### Maximum zone-centre phonon frequency without LO shift, elastic constant C13, volume per atom and bulk modulus in a set of crystals that contain nitrogen

For 13 crystals that contain nitrogen, the maximum zone-centre phonon frequency without LO shift, elastic constant C13, volume per atom and bulk modulus were obtained from PET-OMat-S calculations carried out with UPET, and the results are collected in the following table.

```
crystal     structure  max. phonon at Γ, no LO shift (cm⁻¹)  C13 (GPa)  volume per atom (Å³)  bulk modulus (GPa)
V2GaNiN        P4/mmm                                671.08        118                 11.74               189.1
VCr2WN2          P4mm                                621.28        146                 10.26               295.9
Hf3V2CN4          R3m                                634.37        149                 10.77               235.6
Hf2VCN2          P3m1                                639.98        134                 11.00               240.0
Hf5NbCN5         P3m1                                614.96        177                 11.71               254.6
Hf4AlN3      P6_3/mmc                                537.73        119                 13.76               188.7
ZrW3N4           P3m1                                672.69        220                 12.72               240.8
GaIn2AsN2        P3m1                                563.52         60                 18.33                86.8
Al5GaN6          P31m                                709.75         88                 10.81               188.6
Hf2Nb2CrN5     I4/mmm                                573.37        138                 10.97               241.7
Co2IN            P3m1                                641.29         47                 15.23                65.3
Sc3InN4        P4/mmm                                595.96        112                 11.93               182.3
ZrTi3Nb2N6     P4/mmm                                604.12        130                 10.59               262.6
```

The extremes of the elastic constant C13 in this set are ZrW3N4, at 220 GPa, and Co2IN, at 47 GPa, the former being the highest and the latter the lowest. A higher bulk modulus is usually accompanied by a higher elastic constant C13 in this table. Not every crystal fits. ZrTi3Nb2N6 has a higher bulk modulus than Hf3V2CN4 (262.6 GPa against 235.6 GPa), but a lower elastic constant C13 (130 GPa against 149 GPa). A mean elastic constant C13 of 89 GPa is found for the 3 entries that contain gallium, against 137 GPa for the rest of the table. Hf2VCN2 and ZrW3N4 have nearly the same bulk modulus, 240.0 GPa and 240.8 GPa, yet their elastic constants C13 differ clearly, at 134 GPa and 220 GPa.

Whether each of these crystals can actually be made is not settled by such calculations, and some are known only on paper.